Distance to the site's neighbours, change in volume per atom and maximum gap near the Fermi level for point defects in crystals that contain yttrium

This table lists distance to the site's neighbours, change in volume per atom and maximum gap near the Fermi level for 8 point defects in crystals that contain yttrium. All values were calculated with LDA in CP2K.

```
crystal    crystal structure                                                              defect  mean distance to neighbours (Å)  change in volume (%)  max. gap near the Fermi level (eV)
YScO3                    R3c                                                            16.7% Cl                           2.6358                 14.44                                3.93
NaYS2                   R-3m                                                            14.3% Cd                           2.7779                 -0.93                                2.00
Y2CdS4                spinel                                          Bi-doped, cell of 28 atoms                           2.6640                  1.97                                1.15
YScInN3                 C2/m                                                            16.7% Cd                           2.4551                  0.25                                1.09
Y2C3N6                  C2/m                                                            16.7% As                           1.7697                 24.71                                1.02
YCuSO                   Pmm2  F-doped, +1.6% biaxial strain in the (001) plane, cell of 32 atoms                           2.6045                 -0.80                                0.29
YSc2InN4                Pmm2                      6.25% C, +2% biaxial strain in the (001) plane                           2.3379                  0.14                                0.28
Y2Sc5InN8               C222                                                              20% Ti                           2.1703                 -2.50                                0.20
```

- Crystals with a larger maximum gap near the Fermi level mostly have a larger distance to the site's neighbours as well.
- Y2C3N6 with 16.7% As and YSc2InN4 with 6.25% C are one exception to this. The maximum gap near the Fermi level of Y2C3N6 with 16.7% As is larger (1.02 eV against 0.28 eV). Its distance to the site's neighbours is smaller (1.7697 Å against 2.3379 Å).
- The mean maximum gap near the Fermi level is 0.65 eV for the 4 crystals that contain nitrogen. For the remaining crystals it is 1.84 eV.
- The maximum gap near the Fermi level ranges from 0.20 eV for Y2Sc5InN8 with 20% Ti to 3.93 eV for YScO3 with 16.7% Cl.